Calculated density and volume per atom of crystals of space group Cm

For 12 crystals of space group Cm, the table gives the density and volume per atom obtained from rigid-ion Morse calculations in LAMMPS. Unlike the other columns, the mean atomic mass comes from the formula rather than from the calculations.

```
crystal      mean atomic mass (u)  density (g/cm³)  volume per atom (Å³)
Mg2TiSiO6                      22              3.3                 10.99
ZrTiO4                         34              4.1                 13.67
Mg2ZrTi3O10                    28              3.8                 12.21
MgZn4O5                        37              5.2                 11.75
MgZnGeO4                       32              4.5                 11.97
ZrSn3O8                        48              5.6                 14.25
ScAl3O6                        22              3.8                  9.82
MgZr2ZnO6                      37              5.5                 11.08
MgCoO2                         29              4.0                 12.02
GeSn3O8                        46              5.9                 13.12
Sc3AlO6                        26              3.8                 11.40
MnZn5O6                        40              5.5                 11.96
```

The density and the mean atomic mass tend to rise together: crystals with a higher density mostly show a higher mean atomic mass. An exception is MgZnGeO4 against ZrTiO4: MgZnGeO4 has the higher density of the two (4.5 g/cm³ against 4.1 g/cm³), yet its mean atomic mass of 32 u is lower than that of ZrTiO4 (34 u). For ZrTiO4, the volume per atom is 13.67 Å³, while for MgZnGeO4 it is 11.97 Å³. That difference makes ZrTiO4 the less dense of the two despite its heavier atoms.